This table lists 12 crystals that contain tantalum. For each one it gives the density, mean nearest-neighbour distance and formation energy. All values were calculated with PBEsol in VASP.

| crystal | structure | density (g/cm³) | mean nearest-neighbour distance (Å) | formation energy (eV/atom) |
|---|---|---|---|---|
| Ta2W2MoN5 | P3m1 | 14.45 | 2.18 | −0.752 |
| TaNbCo4 | Pmma | 11.58 | 2.47 | −0.230 |
| TiTaCu2 | Heusler | 10.34 | 2.65 | 0.090 |
| ZrTaRuN3 | P-6 | 10.16 | 2.11 | −0.683 |
| TaAl2Co | P4/mmm | 8.67 | 2.70 | −0.267 |
| Ba2TaBiO6 | Amm2 | 7.57 | 2.15 | −2.502 |
| TaV3P4 | Cm | 7.00 | 2.38 | −0.928 |
| TaV3O8 | Cmmm | 6.25 | 1.93 | −2.594 |
| TaSnTe2S2 | Imm2 | 6.09 | 2.58 | −0.451 |
| TiTaAl6 | C2/m | 5.21 | 2.69 | −0.372 |
| TaAl10Cu | R-3 | 4.53 | 2.72 | −0.052 |
| TiTaNbVO8 | Pmm2 | 3.89 | 1.87 | −2.657 |

- Which crystal has the highest formation energy? That's TiTaCu2, at 0.090 eV/atom. The lowest belongs to TiTaNbVO8, at −2.657 eV/atom.
- Now compare the mean nearest-neighbour distance with the formation energy. A larger mean nearest-neighbour distance mostly comes with a higher formation energy.
- But look at TaAl2Co and TiTaCu2. TaAl2Co has the larger mean nearest-neighbour distance, 2.70 Å against 2.65 Å. Yet its formation energy is lower: −0.267 eV/atom against 0.090 eV/atom.